Density of states near the Fermi level, outward shift of the neighbours and maximum shift of a host atom of point defects in crystals that contain phosphorus

The table lists density of states near the Fermi level, outward shift of the neighbours and maximum shift of a host atom for 11 point defects in crystals that contain phosphorus. All values were calculated with r2SCAN in VASP 6.6.1.

<table>
<tr><th>crystal</th><th>crystal structure</th><th>defect</th><th>DOS within 0.4 eV of the Fermi level (states/eV per atom)</th><th>mean outward shift of neighbours (Å)</th><th>max. shift of a host atom (Å)</th></tr>
<tr><td>Al2InPN2</td><td>P3m1</td><td>P-on-N antisite (next to 1 Al), cell of 24 atoms</td><td>0.049</td><td>0.5</td><td>0.515</td></tr>
<tr><td>Al4Ga2PN5</td><td>P3m1</td><td>Al vacancy (site 3 of 4), cell of 35 atoms</td><td>0.157</td><td>0.4</td><td>0.566</td></tr>
<tr><td>SrCuP</td><td>P6_3/mmc</td><td>P vacancy, cell of 23 atoms</td><td>0.226</td><td>0.3</td><td>0.265</td></tr>
<tr><td>SrPd2AsP</td><td>I4mm</td><td>As-on-P antisite, cell of 25 atoms</td><td>0.399</td><td>0.2</td><td>0.199</td></tr>
<tr><td>CaCuP</td><td>P6_3/mmc</td><td>Cu-on-P antisite, cell of 24 atoms</td><td>0.216</td><td>0.1</td><td>0.100</td></tr>
<tr><td>MgPd5P</td><td>P4/mmm</td><td>Mg-on-P antisite, cell of 28 atoms</td><td>0.438</td><td>0.1</td><td>0.089</td></tr>
<tr><td>KSrNbPO6</td><td>F-43m</td><td>Sr vacancy, cell of 39 atoms</td><td>0.318</td><td>0.0</td><td>0.135</td></tr>
<tr><td>CaPd2P2</td><td>I4/mmm</td><td>Ca vacancy, cell of 24 atoms</td><td>0.409</td><td>0.0</td><td>0.017</td></tr>
<tr><td>B3PN2</td><td>P3m1</td><td>P vacancy, cell of 23 atoms</td><td>0.133</td><td>-0.1</td><td>0.207</td></tr>
<tr><td>GaP</td><td>rock salt</td><td>P-on-Ga antisite, cell of 32 atoms</td><td>0.407</td><td>-0.1</td><td>0.123</td></tr>
<tr><td>Al3SbPN</td><td>Cm</td><td>P vacancy, cell of 35 atoms</td><td>0.148</td><td>-0.2</td><td>0.425</td></tr>
</table>

Crystals with a higher density of states near the Fermi level mostly have a smaller maximum shift of a host atom. The As-on-P antisite in SrPd2AsP and the Cu-on-P antisite in CaCuP go against this: the As-on-P antisite in SrPd2AsP has the higher density of states near the Fermi level of the two (0.399 states/eV per atom against 0.216 states/eV per atom), yet its maximum shift of a host atom is larger, 0.199 Å against 0.100 Å. The Mg-on-P antisite in MgPd5P and the P-on-N antisite in Al2InPN2 mark the two ends of the range in density of states near the Fermi level, with 0.438 states/eV per atom and 0.049 states/eV per atom.